**Calculated longitudinal speed of sound, band gap, density and shear modulus of crystals that contain cadmium**

For 12 crystals that contain cadmium, the longitudinal speed of sound, band gap, density and shear modulus were calculated with PBE+D3(BJ), using VASP. The results are collected in the following table.

```
crystal,structure,longitudinal speed of sound (km/s),band gap (eV),density (g/cm³),shear modulus (GPa)
CdSe,NiAs type,3.5,0.000,6.91,13.99
CdO,rock salt,5.0,0.000,8.00,48.11
CdSe,rock salt,4.0,0.000,7.01,31.05
CdS,rock salt,4.7,0.249,6.00,37.93
CdSe,P3_221,2.6,0.483,6.57,17.05
CdSe,zinc blende,3.5,0.567,5.54,13.64
CdSe,wurtzite,3.5,0.621,5.54,13.26
CdTe,zinc blende,3.1,0.713,5.75,12.47
BeCdSeS,P3m1,4.5,0.983,4.71,25.02
CdS,zinc blende,4.1,1.115,4.76,15.82
CdS,wurtzite,4.1,1.191,4.77,15.71
Mg3CdO4,P-43m,6.4,2.099,4.00,36.63
```

As a tendency, the longitudinal speed of sound increased along with the shear modulus across the table. This did not hold for CdSe (P3_221) and CdSe (NiAs type). The shear modulus of CdSe (P3_221) was higher (17.05 GPa against 13.99 GPa), while its longitudinal speed of sound was lower (2.6 km/s against 3.5 km/s). The series CdO 48.11 GPa, CdS (rock salt) 37.93 GPa, CdSe (rock salt) 31.05 GPa showed a steady fall of the shear modulus as one element was replaced by the next one down its group.